### Crystals that contain tantalum: mean nearest-neighbour distance and density

This table contains calculated values of the mean nearest-neighbour distance and density for 12 crystals that contain tantalum. The calculations were made with LDA in VASP. Values of the mean atomic mass derive from the formula rather than from the calculations.

```
crystal      structure  mean nearest-neighbour distance (Å)  mean atomic mass (u)  density (g/cm³)
Ta5Mo3             R32                                 2.62                   149            14.76
TaGe          P6_3/mmc                                 2.51                   127            10.00
Ta3AlB2          P-3m1                                 2.32                    99            11.87
Ta3NbCo8          P3m1                                 2.45                    92            12.86
Ta3AlCo8          P3m1                                 2.42                    87            12.32
TaNbP2              Pc                                 2.50                    84             9.10
ZrTa2C3          P-3m1                                 2.23                    82            11.94
Ta3MnS6       P6_3/mcm                                 2.32                    79             8.38
NaTaS2O         P4/mmm                                 2.35                    57             5.26
TaAl5             R-3c                                 2.72                    53             5.57
Na3Ta2SbO9       P-3m1                                 2.11                    46             6.44
Na4Ta3NbO12      Im-3m                                 2.12                    46             6.32
```

The density ranges from 5.26 g/cm³ for NaTaS2O to 14.76 g/cm³ for Ta5Mo3. A tendency is seen for the mean atomic mass to be higher in crystals whose density is higher. An exception is Ta3AlCo8: its density is higher than that of TaGe (12.32 g/cm³ against 10.00 g/cm³), yet its mean atomic mass is lower (87 u against 127 u). Although the atoms of TaGe are heavier on average than those of Ta3AlCo8, its density is lower. The atoms of TaGe take up more room: 21.046 Å³ per atom, against 11.697 Å³.